Crystals that contain aluminium: bulk modulus, formation energy and Young's modulus

For 8 crystals that contain aluminium we calculated the bulk modulus, formation energy and Young's modulus with PET-OMat-S+D3(BJ), using UPET, and the results are collected in the following table.

```
crystal	bulk modulus (GPa)	formation energy (eV/atom)	Young's modulus (GPa)
AlGaTeSe (P3m1)	27.62	-0.433	41.8
AlGa3Bi2Sb2 (C2)	45.74	0.029	63.9
Al3Tl3Sb2AsP3 (P31m)	54.17	-0.011	67.3
AlGa2Sb2As (Imm2)	56.08	-0.146	80.6
Al3Ga3Sb2As4 (Cm)	62.91	-0.241	90.6
Al3AsP2 (Pmm2)	83.13	-0.518	111.7
Y3Al3Sb2N8 (Pm)	116.23	-1.016	112.1
Sc6AlInN8 (Pmmm)	204.00	-1.703	346.6
```

The formation energy and the bulk modulus mostly move in opposite directions here. Not every pair fits. Al3Tl3Sb2AsP3 has a formation energy of -0.011 eV/atom and AlGaTeSe one of -0.433 eV/atom, so the formation energy of Al3Tl3Sb2AsP3 is higher, but the bulk modulus of Al3Tl3Sb2AsP3 is higher: 54.17 GPa, compared with 27.62 GPa for AlGaTeSe. AlGa3Bi2Sb2 has the highest formation energy here, 0.029 eV/atom, while Sc6AlInN8 has the lowest formation energy, -1.703 eV/atom. Averaged over the 4 crystals that contain gallium, the formation energy is -0.198 eV/atom. For the rest it is -0.812 eV/atom.